Calculated density, band gap and mean nearest-neighbour distance of crystals that contain zinc

The table below gathers 10 crystals that contain zinc and gives their density, band gap and mean nearest-neighbour distance, all calculated with revTPSS in VASP.

```
crystal            density (g/cm³)  band gap (eV)  mean nearest-neighbour distance (Å)
K4ZnP2 (R-3m)                 1.97            1.2                                 2.83
K4ZnAsP (R3m)                 2.20            1.0                                 2.87
MgZn2O3 (R3)                  4.70            1.4                                 1.98
Mg3Zn2O5 (I4/mmm)             4.90            2.2                                 2.11
Zn3TeSeS (Imm2)               5.25            1.3                                 2.43
CaZn2N2 (P-3m1)               5.39            0.6                                 2.17
LaZn3Si2 (P6/mmm)             6.24            0.0                                 2.65
Zn2Ni6C (Fm-3m)               8.83            0.0                                 2.01
ZnAg (CsCl type)              9.72            0.0                                 2.68
Zn3Ni3Au2 (P-4m2)            12.42            0.0                                 2.60
```

Of all the crystals listed, Zn3Ni3Au2 has the highest density, namely 12.42 g/cm³, and K4ZnP2 the lowest, namely 1.97 g/cm³. The density and the band gap tend to pull in opposite directions: where the density is higher, the band gap is usually smaller. The trend does not always hold. Mg3Zn2O5 has a higher density than K4ZnP2 (4.90 g/cm³ against 1.97 g/cm³), yet its band gap is larger: 2.2 eV compared with 1.2 eV. Another counterexample comes from Zn3TeSeS and K4ZnAsP. Although Zn3TeSeS has a higher density (5.25 g/cm³ versus 2.20 g/cm³), its band gap is larger than that of K4ZnAsP, at 1.3 eV against 1.0 eV.